## Point defects in crystals that contain rhodium: calculated density of states near the Fermi level, maximum shift of a host atom and outward shift of the neighbours

I ran PBEsol calculations in the unnamed plane-wave code for 9 point defects in crystals that contain rhodium, and the table below gives the density of states near the Fermi level, maximum shift of a host atom and outward shift of the neighbours that came out of them.

| crystal | crystal structure | defect | DOS within 0.4 eV of the Fermi level (states/eV per atom) | max. shift of a host atom (Å) | mean outward shift of neighbours (Å) |
|---|---|---|---|---|---|
| Al5Rh2 | P6_3/mmc | Al vacancy (next to 8 Al and 4 Rh), cell of 27 atoms | 0.31 | 0.1 | −0.046 |
| Al6CoRh2Ru3 | Cmmm | Ru vacancy (site 1 of 2), cell of 35 atoms | 0.47 | 0.0 | −0.030 |
| Rh | fcc | Rh vacancy, cell of 26 atoms | 1.43 | 0.0 | −0.028 |
| RhMo | R-3m | Rh-on-Mo antisite, −1% biaxial strain in the (0001) plane, cell of 32 atoms | 0.96 | 0.0 | −0.012 |
| CuRh2Se4 | spinel | Rh-on-Cu antisite, cell of 28 atoms | 0.47 | 0.0 | −0.007 |
| RhRu11 | Amm2 | Ru vacancy (site 8 of 8), cell of 35 atoms | 0.88 | 0.0 | −0.003 |
| Cu6RhIr | P-6m2 | Ir-on-Cu antisite (site 1 of 2), cell of 24 atoms | 0.88 | 0.0 | 0.019 |
| BaSrRh4Ge4 | C2/m | Ge vacancy (site 2 of 2), cell of 29 atoms | 0.38 | 0.2 | 0.020 |
| Al10Co3PtRh | Pm | Pt-on-Co antisite (next to 8 Al, 1 Co and 1 Rh), cell of 30 atoms | 0.41 | 0.1 | 0.067 |

The maximum shift of a host atom tends to move opposite to the density of states near the Fermi level, in the sense that crystals whose density of states near the Fermi level is higher mostly have a smaller maximum shift of a host atom. An example that does not follow the pattern is the Ge vacancy in BaSrRh4Ge4, whose density of states near the Fermi level of 0.38 states/eV per atom exceeds the 0.31 states/eV per atom of the Al vacancy in Al5Rh2, while the maximum shift of a host atom of the Ge vacancy in BaSrRh4Ge4 (0.2 Å) is larger than that of the Al vacancy in Al5Rh2 (0.1 Å). The mean density of states near the Fermi level is 0.40 states/eV per atom for the 3 crystals that contain aluminium and 0.83 states/eV per atom for all the others.